**Computed values: density, mean nearest-neighbour distance and formation energy of crystals of space group R32**

Here we look at 8 crystals of space group R32. For each one, the table gives the density, mean nearest-neighbour distance and formation energy as calculated with SevenNet-0 using SevenNet.

```
crystal	density (g/cm³)	mean nearest-neighbour distance (Å)	formation energy (eV/atom)
V3Cr3Si2	6.22	2.3675	-0.510
Sr2Au3Sb3O8	8.12	2.2156	-1.070
YAl2GaO6	4.82	1.9582	-2.724
Zr3O	6.58	2.2832	-1.376
KNb2CuO6	5.15	2.0842	-2.085
KLiTa2O6	6.75	2.0970	-2.657
MgSiO3	3.77	1.8514	-2.624
Li2NbBiO6	5.77	1.9925	-1.841
```

One trend stands out: when the density is higher, the mean nearest-neighbour distance is in most cases larger too. Not every pair follows it. Compare Sr2Au3Sb3O8 and V3Cr3Si2: the density of Sr2Au3Sb3O8 is 8.12 g/cm³, that of V3Cr3Si2 is 6.22 g/cm³, but for the mean nearest-neighbour distance we find 2.2156 Å for Sr2Au3Sb3O8 and 2.3675 Å for V3Cr3Si2, so the mean nearest-neighbour distance of Sr2Au3Sb3O8 is smaller.